Band gaps of crystals of space group Cmmm

We start from a table of 7 crystals of space group Cmmm. The columns give the band gaps, which were obtained from HSE06 calculations run in VASP. Keep in mind that the geometries come from an earlier relaxation with r2SCAN. Unlike the other columns, the mean atomic mass was not calculated with the method above but worked out from the formula.

```
crystal     band gap (eV)  mean atomic mass (u)
ZrSnO4               3.88                  45.7
TiSnO4               3.38                  38.4
InMoO4               1.96                  45.8
AuPt3                0.00                 195.6
HfSnO4               4.12                  60.2
BaMgC4               3.14                  34.9
Ba2SrTi3O9           3.21                  43.3
```

There is no obvious tendency linking mean atomic mass and band gap among these crystals.